### Calculated net spin moment per atom, mean nearest-neighbour distance and surface energy of films with (001) faces

Using Quantum ESPRESSO 7.5 at the PBEsol level, the net spin moment per atom, mean nearest-neighbour distance and surface energy were computed for 7 films with (001) faces, and the table below reports them.

<table>
<tr><th>crystal</th><th>crystal structure</th><th>film</th><th>net moment per atom (μB)</th><th>mean nearest-neighbour distance (Å)</th><th>surface energy (J/m²)</th></tr>
<tr><td>Co3Ni2(001)</td><td>C2/m</td><td>7.7 Å</td><td>1.33</td><td>2.38</td><td>3.0</td></tr>
<tr><td>FeNi2(001)</td><td>P2/m</td><td>12.1 Å</td><td>1.34</td><td>2.44</td><td>2.5</td></tr>
<tr><td>CoCu2(001)</td><td>I4/mmm</td><td>22.0 Å</td><td>0.55</td><td>2.45</td><td>1.9</td></tr>
<tr><td>Cr3S4(001)</td><td>C2/m</td><td>5.2 Å</td><td>0.21</td><td>2.17</td><td>1.2</td></tr>
<tr><td>VF2(001)</td><td>rutile</td><td>6.5 Å</td><td>1.00</td><td>1.99</td><td>1.1</td></tr>
<tr><td>MnS2(001)</td><td>Fd-3m</td><td>9.3 Å</td><td>0.89</td><td>2.24</td><td>0.6</td></tr>
<tr><td>MnF2(001)</td><td>rutile</td><td>6.6 Å</td><td>1.67</td><td>1.99</td><td>0.6</td></tr>
</table>

The two properties tend to move together: where the mean nearest-neighbour distance is larger, the surface energy is usually higher too. One exception is CoCu2(001) compared with Co3Ni2(001). Although the mean nearest-neighbour distance of CoCu2(001) is larger, at 2.45 Å against 2.38 Å, its surface energy of 1.9 J/m² is lower than the 3.0 J/m² of Co3Ni2(001).